This table contains 12 crystals that contain palladium. Their volume per atom and Debye temperature were computed in SevenNet 0.13.0 with SevenNet-l3i5.

```
crystal        structure  volume per atom (Å³)  elastic Debye temperature (K)
PdP2                C2/c                  17.1                          294.3
ScPd3         Cu3Au type                  16.2                          306.3
PdPt3         Cu3Au type                  15.6                          240.5
PdPt2RuSi4            Pm                  15.0                          273.5
NiPd5Ge3            Amm2                  15.0                          235.0
ZnNiAgPd              Cm                  14.7                          269.4
PdRuSi2           Pmc2_1                  14.4                          371.6
VNi2Pd3SiGe2          Pm                  13.9                          298.3
Fe3Pd2            P4/mmm                  13.5                          325.8
Ni3PdSi4          Pmc2_1                  13.0                          380.8
Ni3PdSi4              Pm                  12.9                          374.3
FeCoNiPd            P2/m                  12.3                          383.2
```

The smallest volume per atom was calculated for FeCoNiPd and the largest for PdP2, with values of 12.3 Å³ and 17.1 Å³ respectively. Where the Debye temperature is higher, the volume per atom is mostly smaller. An exception is found in ScPd3 and ZnNiAgPd: the Debye temperature of ScPd3 is higher (306.3 K against 269.4 K), yet its volume per atom is larger (16.2 Å³ against 14.7 Å³). The mean volume per atom is 13.6 Å³ for the 6 crystals that contain nickel and 15.3 Å³ for all others.